### Zinc-doped crystals: distance to the site's neighbours, substitution energy and change in volume per atom

Here you will find 13 zinc-doped crystals with their distance to the site's neighbours, substitution energy and change in volume per atom, each value calculated using PBE as implemented in VASP 6.6.1.

| crystal | crystal structure | defect | mean distance to neighbours (Å) | substitution energy (eV) | change in volume (%) |
|---|---|---|---|---|---|
| InN | wurtzite | Zn-doped, cell of 36 atoms | 2.088 | 1.340 | -1.3 |
| AlGaB2N4 | P3m1 | Zn-doped, cell of 32 atoms | 1.934 | 1.726 | -0.4 |
| CuAu2 | P-3m1 | Zn-doped, cell of 27 atoms | 2.817 | -0.502 | 0.4 |
| Sc3InN4 | Pmmm | Zn-doped, cell of 32 atoms | 2.300 | 0.757 | -1.2 |
| NaAu2 | cubic Laves | Zn-doped, cell of 24 atoms | 2.686 | -0.105 | -1.2 |
| AlGaIn2N4 | I-4 | Zn-doped, cell of 32 atoms | 2.049 | 2.399 | 0.5 |
| AlTlF4 | I4/mcm | Zn-doped, cell of 24 atoms | 2.030 | 7.092 | 3.0 |
| Ga2CuAgSe4 | I-4 | Zn-doped, cell of 32 atoms | 2.535 | 0.026 | 0.4 |
| In2BAs2P | I-4m2 | Zn-doped, cell of 30 atoms | 2.582 | -2.404 | 2.5 |
| AlBN2 | P-4m2 | Zn-doped, cell of 32 atoms | 1.950 | 3.795 | 0.4 |
| CuAgS | Cmcm | Zn-doped, cell of 24 atoms | 2.320 | 0.414 | 3.1 |
| Ca2WMoO8 | I-4 | Zn-doped, cell of 24 atoms | 2.493 | 5.413 | -1.8 |
| Al3InN4 | P-43m | Zn-doped, cell of 32 atoms | 2.036 | 1.047 | -1.6 |

The change in volume per atom does not appear to depend in any clear way on the substitution energy for these crystals. If you separate out the 6 crystals that contain nitrogen, their mean change in volume per atom comes to -0.6 %. The remaining crystals have a mean of 0.9 %. At 3.1 %, Zn-doped CuAgS tops the table in change in volume per atom, while Zn-doped Ca2WMoO8 sits at the bottom with -1.8 %. These are neutral defects. Any atom added or removed is taken from or given to the pure element.